This table gives calculated mean nearest-neighbour distance and minimum direct gap of 7 films that contain zinc. The calculations were done with r2SCAN in the unnamed code.

```
crystal,crystal structure,film,mean nearest-neighbour distance (Å),minimum direct gap (eV)
MgZnSe2(11-20),P3m1,6.2 Å,2.435,3.1
ZnCdSe2(11-20),R3m,4.1 Å,2.428,2.5
ZnAl4As4Se(11-20),R3m,4.0 Å,2.372,2.4
Zn2GaNO2(100),Cmc2_1,4.8 Å,1.897,2.0
ZnCd2Se2S(100),I-4m2,6.3 Å,2.472,2.0
ZnCdO2(110),–,"9 Å, Cd at the surface",2.161,1.8
ZnInAsTe(11-20),R3m,6.4 Å,2.523,1.1
```

ZnInAsTe(11-20) has the largest mean nearest-neighbour distance in the table (2.523 Å), and Zn2GaNO2(100) has the smallest mean nearest-neighbour distance (1.897 Å). Knowing the minimum direct gap of a crystal in this table says little about its mean nearest-neighbour distance.